The calculations cover 12 crystals of space group P2/m. They were run with MACE-MPA-0 in MACE 0.3.16. The table collects the resulting mean nearest-neighbour distance and density. Note the difference in origin: the mean atomic mass is set by the formula, while the other values are calculated.

| crystal | mean nearest-neighbour distance (Å) | density (g/cm³) | mean atomic mass (u) |
|---|---|---|---|
| Mg6SO5 | 2.134 | 3.276 | 21.49 |
| TiNb3O8 | 2.020 | 5.295 | 37.88 |
| Al5Cd | 2.855 | 3.884 | 41.22 |
| Al2NiCu | 2.544 | 5.631 | 44.05 |
| Al5Ni2Ru3 | 2.532 | 7.072 | 55.55 |
| HfCd4SnO8 | 2.154 | 7.808 | 62.49 |
| Al4InPb | 2.859 | 5.506 | 71.66 |
| InAg7O4 | 2.109 | 6.818 | 77.83 |
| Co4NiPtRu2 | 2.543 | 11.471 | 86.46 |
| Ti3Ta2Ru5 | 2.674 | 11.170 | 101.09 |
| RuMoTe2Se2 | 2.559 | 7.776 | 101.69 |
| Co4PdPt2Ru | 2.624 | 12.943 | 104.17 |

The highest density in the table is that of Co4PdPt2Ru. The lowest is that of Mg6SO5. A higher mean atomic mass usually means a higher density in this table. The link is a tendency, not an exact one. Compare Al4InPb with Al5Ni2Ru3. The mean atomic mass of Al4InPb is higher, 71.66 u against 55.55 u. But the density of Al4InPb is lower, 5.506 g/cm³ against 7.072 g/cm³. The less dense crystal here is Al4InPb. This holds although its atoms are heavier. Its volume per atom is 21.612 Å³. For Al5Ni2Ru3, the volume per atom is only 13.043 Å³. The extra room more than cancels the extra mass. We see the same break with InAg7O4 and HfCd4SnO8. For InAg7O4, the mean atomic mass is 77.83 u. For HfCd4SnO8, it is 62.49 u. So InAg7O4 has the higher mean atomic mass of the two. Still, its density is lower: 6.818 g/cm³ for InAg7O4 and 7.808 g/cm³ for HfCd4SnO8. Density is mean atomic mass divided by volume per atom. InAg7O4 has the heavier atoms. But its volume per atom is 18.954 Å³, compared with 13.290 Å³ for HfCd4SnO8. That larger volume makes InAg7O4 the less dense crystal. The mean density is 10.086 g/cm³ for the 5 crystals that contain ruthenium. It is 5.460 g/cm³ for the others.